The table listed the minimum direct gap and electron affinity of 6 sheets that contain sulfur, calculated with r2SCAN in GPAW. Structural relaxation had been carried out earlier with a different method, PBE+D3(BJ).

| crystal | form | minimum direct gap (eV) | electron affinity (eV) |
|---|---|---|---|
| TiS2 | 3 layers | 1.0 | 6.197 |
| NbS2Cl2 | 2 layers | 1.7 | 4.043 |
| HfS2 | 3 layers | 2.3 | 5.205 |
| PtS2 | 3 layers | 1.2 | 4.950 |
| TiSnS4 | 2 layers | 1.0 | 6.404 |
| Al2SeS | 2 layers | 2.9 | 4.065 |

The crystals with the larger electron affinity generally had the smaller minimum direct gap. Not every crystal followed this tendency. HfS2, with an electron affinity of 5.205 eV, had a larger electron affinity than NbS2Cl2 (4.043 eV), yet its minimum direct gap of 2.3 eV was larger than the 1.7 eV of NbS2Cl2. The largest electron affinity was calculated for TiSnS4, at 6.404 eV, and the smallest electron affinity for NbS2Cl2, at 4.043 eV.